Below are the density of states near the Fermi level, distance to the site's neighbours and change in volume per atom of 19 point defects in crystals that contain carbon. All values were calculated with r2SCAN+SOC in the unnamed plane-wave code.

```
crystal     crystal structure                      defect  DOS within 0.4 eV of the Fermi level (states/eV per atom)  mean distance to neighbours (Å)  change in volume (%)
Sc2C                CdI2 type  Zr-doped, cell of 27 atoms                                                       0.76                           2.2363                 -0.27
Nb2AlMo2C3           P6_3/mmc                      25% Cd                                                       0.42                           3.0807                  1.01
Ta2GaC               P6_3/mmc  Hg-doped, cell of 32 atoms                                                       0.35                           2.9965                  1.24
Zr2TaSiC4                P3m1   P-doped, cell of 32 atoms                                                       0.34                           1.9496                 -0.09
Nb2AlC               P6_3/mmc                    12.5% Cd                                                       0.36                           3.0196                  1.16
TaW2Mo2C5                P3m1                    16.7% Mn                                                       0.26                           2.1421                 -1.39
VSiC2                    P3m1                      25% Bi                                                       0.24                           2.4392                 14.45
Ta4AlC3              P6_3/mmc                    12.5% Ti                                                       0.25                           2.1955                 -1.24
Ti2AlC               P6_3/mmc   V-doped, cell of 32 atoms                                                       0.37                           2.0298                 -1.01
TiC                 rock salt  Ge-doped, cell of 54 atoms                                                       0.15                           2.3555                  2.31
YC2                    I4/mmm  Lu-doped, cell of 24 atoms                                                       0.25                           2.5913                 -1.14
HfC                 rock salt  Br-doped, cell of 32 atoms                                                       0.19                           2.5489                  3.72
GaMo2C               P6_3/mmc  Nb-doped, cell of 32 atoms                                                       0.55                           2.1565                  0.52
Nb2GaC               P6_3/mmc  Ti-doped, cell of 32 atoms                                                       0.38                           2.1315                 -0.44
Ti10Ga6C                P-31m                    3.33% Ta                                                       0.82                           2.6930                  0.16
HfTiSiC                    Pm  In-doped, cell of 32 atoms                                                       0.41                           2.7146                  2.07
Y8C3N                    R-3m                    12.5% Hf                                                       0.72                           2.2009                 -4.27
NbC                 rock salt  Sc-doped, cell of 32 atoms                                                       0.35                           2.2627                  0.38
TaC                 rock salt  Ga-doped, cell of 54 atoms                                                       0.27                           2.2106                 -0.20
```

Ti10Ga6C with 3.33% Ta had the highest density of states near the Fermi level, 0.82 states/eV per atom, and Ge-doped TiC the lowest, 0.15 states/eV per atom. No clear relation between change in volume per atom and density of states near the Fermi level showed up in this table. The mean density of states near the Fermi level was 0.53 states/eV per atom for the 4 crystals that contain gallium, against 0.36 states/eV per atom for the rest.